Calculations with r2SCAN in the unnamed code gave the mean nearest-neighbour distance and band gap of 15 crystals that contain gallium. These values are collected in the table.

```
crystal	mean nearest-neighbour distance (Å)	band gap (eV)
GaAuPd2Sn (P3m1)	2.618	0.0
Ga3SbN4 (Cm)	1.956	0.6
GaIn3Sb2P2 (R3m)	2.578	0.0
Ga2InAs3 (P6_3mc)	2.486	0.3
Al3GaIn2P6 (P-4m2)	2.406	1.9
ScGaN2 (P-4m2)	2.009	2.3
Sc3GaN4 (P-43m)	2.037	2.4
Sc2GaInO6 (P-6m2)	2.030	2.9
ScGaAs2 (P3m1)	2.508	1.2
Al2GaIn3P6 (P1)	2.409	1.9
Al3GaAs3P (Pm)	2.414	1.7
GaIn3As2P2 (R3m)	2.507	0.5
ScAl2GaP4 (P4/mmm)	2.523	0.0
AlGaBAs3 (P3m1)	2.268	0.5
YGaO3 (P6_3cm)	1.987	3.7
```

For GaAuPd2Sn, the mean nearest-neighbour distance is 2.618 Å. No other crystal here reaches that. At the other end stands Ga3SbN4, with 1.956 Å. Crystals with a larger band gap mostly have a smaller mean nearest-neighbour distance. Sc3GaN4 is an exception. Its band gap is larger than that of Ga3SbN4, 2.4 eV against 0.6 eV. Yet its mean nearest-neighbour distance is larger, 2.037 Å against 1.956 Å. The tendency fails for Al3GaAs3P and AlGaBAs3 too. With 1.7 eV against 0.5 eV, Al3GaAs3P has the larger band gap. Its mean nearest-neighbour distance, 2.414 Å, is larger than the 2.268 Å found for AlGaBAs3.

Not every crystal here is known to be makeable. Some exist only on paper. Calculations like these cannot settle that.